The effective hole mass and effective electron mass shown here for 6 sheets that contain indium were obtained by calculation, with PBEsol as the method and FLEUR as the program. Before these calculations, the structures had been relaxed with a different method, r2SCAN.

| crystal | hole mass (mₑ) | electron mass (mₑ) |
|---|---|---|
| GaInSe2 | 3.260 | 0.15 |
| GaInS2 | 3.224 | 0.21 |
| GaInTe2 | 2.660 | 0.12 |
| BaIn2Te4 | 0.345 | 0.31 |
| GaInSeS | 0.283 | 0.20 |
| In2TeSe | 0.225 | 0.17 |

The largest effective electron mass in the table belongs to BaIn2Te4, at 0.31 mₑ, and the smallest to GaInTe2, at 0.12 mₑ. Knowing the effective hole mass of a crystal in this table tells us little about its effective electron mass.